The table lists the shear modulus, longitudinal speed of sound, volume per atom and elastic constant C12 of 7 crystals that contain zirconium, as calculated at the PET-OMAD-S level with UPET.

```
crystal    structure  shear modulus (GPa)  longitudinal speed of sound (km/s)  volume per atom (Å³)  C12 (GPa)
Zr3CN2         P-3m1               144.36                                7.66                  12.1     127.30
Zr2Nb4C3       P-3m1                56.55                                5.66                  14.7      91.82
MgZrH6          R-3m                58.77                                6.81                   6.8      73.23
Zr3VC2N2         R3m               149.15                                7.95                  11.3     126.71
BaSrZr2O6     P4/mmm                89.23                                6.86                  14.3      75.98
ZrHf4N5         I4/m               153.49                                6.07                  11.4     149.73
ZrBe5         P6/mmm                97.88                                8.14                  10.2      86.55
```

A higher shear modulus is, in most cases, accompanied by a higher elastic constant C12. A departure from this tendency is seen for BaSrZr2O6 and Zr2Nb4C3. Although the shear modulus of BaSrZr2O6 (89.23 GPa) is higher than that of Zr2Nb4C3 (56.55 GPa), its elastic constant C12 is lower, at 75.98 GPa against 91.82 GPa. The 3 crystals that contain nitrogen have a mean elastic constant C12 of 134.58 GPa, while the mean for the others is 81.89 GPa.